### Calculated lattice parameter a, band gap and density of crystals of space group P-43m that contain tellurium

This section reports the lattice parameter a, band gap and density of 14 crystals of space group P-43m that contain tellurium. The values were calculated with VASP 6.6.1, using PBE. The band gaps given by PBE are typically below the measured values.

| crystal | a (Å) | band gap (eV) | density (g/cm³) |
|---|---|---|---|
| Mg3CdTe4 | 6.539 | 1.8 | 4.1 |
| Cd3Te5 | 6.780 | 0.0 | 5.2 |
| Be4Te3S | 5.475 | 1.9 | 4.6 |
| Te4O | 4.977 | 0.0 | 7.1 |
| Be3IrTe4 | 5.557 | 0.0 | 7.1 |
| Be4TeSe3 | 5.322 | 2.0 | 4.4 |
| HgTe | 6.155 | 0.0 | 9.4 |
| ZnBe3Te4 | 5.763 | 1.9 | 5.2 |
| MgCd3Te4 | 6.596 | 1.0 | 5.1 |
| Cd3HgTe4 | 6.627 | 0.2 | 6.0 |
| LaTe4 | 5.804 | 0.0 | 5.5 |
| PdTe5 | 6.258 | 0.0 | 5.1 |
| Bi4Te3 | 6.500 | 0.0 | 7.4 |
| Mg3BeTe4 | 6.304 | 2.3 | 3.9 |

The densities range from 3.9 g/cm³ for Mg3BeTe4 to 9.4 g/cm³ for HgTe. When the crystals are compared in pairs, the one with the larger band gap usually has the lower density. Compare Cd3HgTe4 and PdTe5: the band gap is larger for Cd3HgTe4 (0.2 eV against 0.0 eV), whereas the density of Cd3HgTe4 is higher (6.0 g/cm³ against 5.1 g/cm³). This does not follow the tendency. A mean density of 4.4 g/cm³ is obtained for the 3 crystals that contain magnesium, compared with 6.1 g/cm³ for the others.